**Calculated work function and density of states near the Fermi level for films with (010) faces**

This table holds calculated work function and density of states near the Fermi level for 16 films with (010) faces. The method was optB88-vdW, run in SIESTA. Before these calculations, each crystal structure had been relaxed with PBEsol.

| crystal | crystal structure | film | work function (eV) | DOS within 0.2 eV of the Fermi level (states/eV per atom) |
|---|---|---|---|---|
| CoPtSiGe(010) | Pmc2_1 | 12.1 Å | 4.6 | 0.363 |
| Ti2SiGe(010) | P-6m2 | 7.0 Å | 3.3 | 1.054 |
| Mn2Fe3(010) | Fmmm | 7.8 Å | 4.7 | 1.371 |
| TaNbAsP(010) | Imm2 | 8.5 Å | 4.5 | 0.704 |
| CoNiPt(010) | Imm2 | 8.9 Å | 4.9 | 1.289 |
| NiCu5(010) | Cmmm | 21.2 Å | 4.8 | 0.384 |
| NbWO4(010) | Cmmm | 7.0 Å | 5.4 | 0.464 |
| MgSb2(010) | P2_1/m | 4.0 Å | 4.2 | 0.444 |
| Al3Ni(010) | Pnma | 3.7 Å | 4.0 | 0.851 |
| NbWSi3Ge(010) | Amm2 | 9.2 Å | 4.2 | 0.567 |
| W4Mo(010) | Fmmm | 6.7 Å | 4.6 | 0.938 |
| Zr2HfTiN2(010) | Amm2 | 3.8 Å | 3.0 | 0.901 |
| Al3Cu2Ir(010) | Cmmm | 6.3 Å | 4.7 | 0.356 |
| Ti3CrN4(010) | C2/m | 7.4 Å | 3.5 | 0.483 |
| MgAl2Cu2(010) | – | 9 Å, Mg at the surface | 3.3 | 0.396 |
| TiPdSi2(010) | Pmc2_1 | 14.3 Å | 4.7 | 0.583 |

- Mn2Fe3(010) has the highest density of states near the Fermi level in the table, at 1.371 states/eV per atom. Al3Cu2Ir(010) has the lowest density of states near the Fermi level, at 0.356 states/eV per atom.
- There is no clear link between density of states near the Fermi level and work function in this table.
- 3 crystals in the table contain copper. Their mean density of states near the Fermi level is 0.379 states/eV per atom. The rest average 0.770 states/eV per atom.